We ran PBE calculations in VASP for 12 gold-doped crystals. The table shows the resulting density of states near the Fermi level and substitution energy.

| crystal | crystal structure | defect | DOS within 0.4 eV of the Fermi level (states/eV per atom) | substitution energy (eV) |
|---|---|---|---|---|
| MgBe8CdCu2 | P-4m2 | Au-doped, cell of 48 atoms | 0.17 | -0.4 |
| Ta | bcc | Au-doped, cell of 32 atoms | 1.18 | -0.3 |
| ZnAgPt2 | P4/mmm | Au-doped, cell of 32 atoms | 0.38 | 0.0 |
| Ti3Pd5 | P4/mmm | Au-doped, cell of 32 atoms | 0.80 | 0.1 |
| Cu3Pt | Cu3Au type | Au-doped, cell of 32 atoms | 0.41 | 0.3 |
| Pd3Ru3Re2 | C2/m | Au-doped, cell of 32 atoms | 1.08 | 0.4 |
| SrPt2 | cubic Laves | Au-doped, cell of 24 atoms | 0.57 | 0.4 |
| Al3Pd2 | P-3m1 | Au-doped, cell of 30 atoms | 0.24 | 0.8 |
| PtIr7 | C2/m | Au-doped, cell of 32 atoms | 1.10 | 1.1 |
| NiPdSi2 | P2_1/m | Au-doped, cell of 32 atoms | 0.34 | 1.3 |
| Al3Rh | P4/mmm | Au-doped, cell of 32 atoms | 0.41 | 1.4 |
| Ni2PdPtSi4 | Pm | Au-doped, cell of 32 atoms | 0.31 | 1.9 |

Substitution energy and density of states near the Fermi level seem unrelated in this set of crystals. Neither follows the other in a clear way. The density of states near the Fermi level spans from 0.17 states/eV per atom for Au-doped MgBe8CdCu2 to 1.18 states/eV per atom for Au-doped Ta. Each defect is neutral. Its energy counts atoms that are exchanged with the pure elements.